# A look at volume per atom and Debye temperature in crystals of space group Pm-3m

What follows are the calculated volume per atom and Debye temperature of 10 crystals of space group Pm-3m. The method was PBEsol, and the program was CP2K 2026.2.

\begin{tabular}{lrr}
\hline
crystal & volume per atom (Å³) & elastic Debye temperature (K) \\
\hline
Pb4Se3S & 29.041 & 209.0 \\
CdNi3C & 11.166 & 427.0 \\
LaRh3B & 15.345 & 366.4 \\
ZnNi3C & 10.394 & 443.4 \\
Mg3PCl3 & 20.070 & 469.4 \\
Ba3GaO & 32.018 & 205.1 \\
CdPb3Se4 & 27.940 & 206.6 \\
Sr3ZnO & 27.268 & 242.4 \\
Rb3AgCl4 & 31.550 & 177.8 \\
Ca3ZnO & 22.103 & 379.3 \\
\hline
\end{tabular}

Of all the crystals here, Mg3PCl3 has the highest Debye temperature, at 469.4 K. Rb3AgCl4 has the lowest, at 177.8 K. In most cases, the crystals with the larger volume per atom show the lower Debye temperature. The tendency does not hold for Mg3PCl3 and CdNi3C. Of the two, Mg3PCl3 has the larger volume per atom, at 20.070 Å³ compared with 11.166 Å³. But its Debye temperature of 469.4 K is higher than the 427.0 K of CdNi3C.